Comparing mean nearest-neighbour distance and minimum direct gap among sheets that contain selenium

In this example we consider 14 sheets that contain selenium. For each of them the mean nearest-neighbour distance and minimum direct gap were calculated at the r2SCAN level using VASP, and the results are collected in the following table.

```
crystal      mean nearest-neighbour distance (Å)  minimum direct gap (eV)
Cs2Se                                      3.536                     2.09
ScBiTeSe2                                  2.843                     1.95
SnPbSe2                                    2.757                     1.75
CdBi2Se4                                   2.847                     1.56
W3TeSe5                                    2.554                     1.55
Bi4Te3Se3                                  2.993                     1.44
ScGeBiSe4                                  2.764                     1.39
AlSbTeSe2                                  2.743                     0.98
Ge2Bi2Se5                                  2.834                     0.96
TiSeS                                      2.459                     0.90
BiAs3Te3Se3                                2.680                     0.85
GaTlSeS                                    2.527                     0.75
GeSnSe3S                                   2.546                     0.70
Sn3Te2Se3S                                 2.730                     0.29
```

- In most cases, a crystal whose mean nearest-neighbour distance is larger also has a minimum direct gap that is larger.
- Not every crystal fits this picture. For Ge2Bi2Se5 the mean nearest-neighbour distance is 2.834 Å, which is larger than the 2.554 Å of W3TeSe5, but for W3TeSe5 the minimum direct gap is 1.55 eV, and that of Ge2Bi2Se5, 0.96 eV, is smaller.
- The same kind of deviation appears for Sn3Te2Se3S and TiSeS. The mean nearest-neighbour distance is larger for Sn3Te2Se3S (2.730 Å) than for TiSeS (2.459 Å), and yet Sn3Te2Se3S has the smaller minimum direct gap, 0.29 eV compared with 0.90 eV.